## Point defects in crystals that contain sulfur: maximum gap near the Fermi level and change in volume per atom

For each of 10 point defects in crystals that contain sulfur, the file records the maximum gap near the Fermi level and change in volume per atom as calculated with PBE+D3(BJ) using GPAW.

| crystal | crystal structure | defect | max. gap near the Fermi level (eV) | change in volume (%) |
|---|---|---|---|---|
| WMo3Se5S3 | P3m1 | 20% As | 0.43 | -1.49 |
| WSeS | P-3m1 | 12.5% P | 0.61 | -1.34 |
| Ga4In4Se7S | P3m1 | 8.33% Zn | 0.39 | -1.24 |
| W2Se3S | P3m1 | 8.33% Br | 0.35 | 0.49 |
| ZrHf2S6 | P-3m1 | Se-doped, cell of 36 atoms | 0.70 | 0.60 |
| MoSeS | P6_3mc | Br-doped, cell of 24 atoms | 0.44 | 1.13 |
| ZrHf3S8 | C2/m | 12.5% Br | 0.57 | 1.37 |
| SnSeS | Cm | Br-doped, cell of 24 atoms | 0.54 | 1.73 |
| Mo2SeS3 | Cm | 25% Ta | 0.37 | 1.75 |
| ReSeS | P-1 | 25% Cl | 0.76 | 1.82 |

- Across these entries, change in volume per atom does not follow maximum gap near the Fermi level in any obvious way.
- Averaged over the 3 entries that contain molybdenum, the maximum gap near the Fermi level is 0.41 eV, compared with 0.56 eV for the rest.
- ReSeS with 25% Cl has the largest maximum gap near the Fermi level of all entries, at 0.76 eV. At the other end is W2Se3S with 8.33% Br, with 0.35 eV.